**Maximum atomic spin moment and surface energy of films that contain chromium**

For 14 films that contain chromium, maximum atomic spin moment and surface energy were calculated with PBEsol using VASP. The results are tabulated below.

```
crystal,crystal structure,film,max. spin moment of an atom (μB),surface energy (J/m²)
CrFeB2(010),Pmc2_1,8.1 Å,1.512,3.70
Hf2CrCN2(11-20),P3m1,9.5 Å,1.807,3.10
Ti2CrN3(10-10),P-3m1,10.3 Å,2.006,2.79
Nb2CrFe(110),P4/mmm,4.3 Å,1.218,2.58
CrCoSi2(001),P2_1,9.0 Å,2.685,2.50
CrFeAs2(010),Pmc2_1,12.1 Å,2.061,2.01
LuCrO3(100),Pnma,8.2 Å,2.702,1.73
CrF2(010),P2_1/c,6.9 Å,3.731,0.88
CrSe(11-20),NiAs type,5.5 Å,3.217,0.78
ZnCrTe2(11-20),R-3m,5.9 Å,3.794,0.64
CrFeTe2(11-20),P-3m1,4.0 Å,2.788,0.61
CrSn2(0001),P6_222,9.9 Å,3.351,0.59
Mn2CrSe3(100),Immm,3.7 Å,4.173,0.58
CrPtTe4(10-10),P-3m1,3.4 Å,3.551,0.50
```

The highest surface energy is found for CrFeB2(010) and the lowest surface energy for CrPtTe4(10-10), at 3.70 J/m² and 0.50 J/m². Where the surface energy is higher, the maximum atomic spin moment is mostly smaller. CrF2(010) departs from this. Its surface energy is higher than that of CrFeTe2(11-20) (0.88 J/m² against 0.61 J/m²), yet its maximum atomic spin moment is larger (3.731 μB against 2.788 μB). The mean surface energy is 0.58 J/m² for the 3 crystals that contain tellurium and 1.93 J/m² for the remainder.